# On the ionisation energy, minimum direct gap and electron affinity of films with (110) faces

We calculated the ionisation energy, minimum direct gap and electron affinity of 6 films with (110) faces with PBEsol+D3(BJ) in PySCF. The table reports the results. Before these calculations, the structures were relaxed with PBEsol.

| crystal | crystal structure | film | ionisation energy (eV) | minimum direct gap (eV) | electron affinity (eV) |
|---|---|---|---|---|---|
| AlP(110) | zinc blende | 11.6 Å | 5.9 | 1.586 | 4.78 |
| InAgS2(110) | I-42d | 6.2 Å | 5.9 | 1.489 | 4.41 |
| CdSe(110) | zinc blende | 12.9 Å | 5.7 | 1.105 | 4.57 |
| CsCl(110) | rock salt | 7.3 Å | 5.2 | 3.872 | 1.32 |
| InP(110) | zinc blende | 4.2 Å | 5.4 | 1.910 | 3.72 |
| GeS2(110) | I-42d | 5.9 Å | 6.3 | 1.966 | 4.39 |

Where the minimum direct gap is larger, the electron affinity is usually smaller. AlP(110) and InAgS2(110) form an exception. The minimum direct gap of AlP(110) (1.586 eV) is larger than that of InAgS2(110) (1.489 eV). Even so, the electron affinity of AlP(110) (4.78 eV) is larger than that of InAgS2(110) (4.41 eV). The minimum direct gap is largest for CsCl(110) (3.872 eV). It is smallest for CdSe(110) (1.105 eV).